**Calculated maximum zone-centre phonon frequency without LO shift and volume per atom for crystals of three elements**

PBEsol calculations in VASP gave the maximum zone-centre phonon frequency without LO shift and volume per atom listed here for 9 crystals of three elements.

```
crystal                    max. phonon at Γ, no LO shift (cm⁻¹)  volume per atom (Å³)
CsNa2P (Heusler)                                          141.4                 26.54
RbCdP (P4/nmm)                                            248.2                 26.73
LiPbF3 (cubic perovskite)                                 470.3                 11.45
Sr2I2O (Cmmm)                                             351.2                 29.82
Li2MgCd (P6_3/mmc)                                        381.1                 20.77
Ti3SnO8 (Cmmm)                                            776.4                 10.82
GdPtSb (half-Heusler)                                     151.7                 23.62
InCu7O4 (C2/m)                                            667.1                 13.94
Co2NiSn (Heusler)                                         248.7                 12.48
```

In maximum zone-centre phonon frequency without LO shift, the table spanned 141.4 cm⁻¹ (CsNa2P) to 776.4 cm⁻¹ (Ti3SnO8). A tendency showed between volume per atom and maximum zone-centre phonon frequency without LO shift: as one rose, the other mostly fell.

Against this tendency, Sr2I2O had a larger volume per atom than GdPtSb (29.82 Å³ and 23.62 Å³) but a higher maximum zone-centre phonon frequency without LO shift (351.2 cm⁻¹ and 151.7 cm⁻¹). Li2MgCd and Co2NiSn were a further exception: Li2MgCd had the larger volume per atom (20.77 Å³ against 12.48 Å³), yet its maximum zone-centre phonon frequency without LO shift was higher than that of Co2NiSn (381.1 cm⁻¹ against 248.7 cm⁻¹). Averaged over the 3 crystals that contain oxygen, the maximum zone-centre phonon frequency without LO shift was 598.2 cm⁻¹. For the rest it was 273.6 cm⁻¹.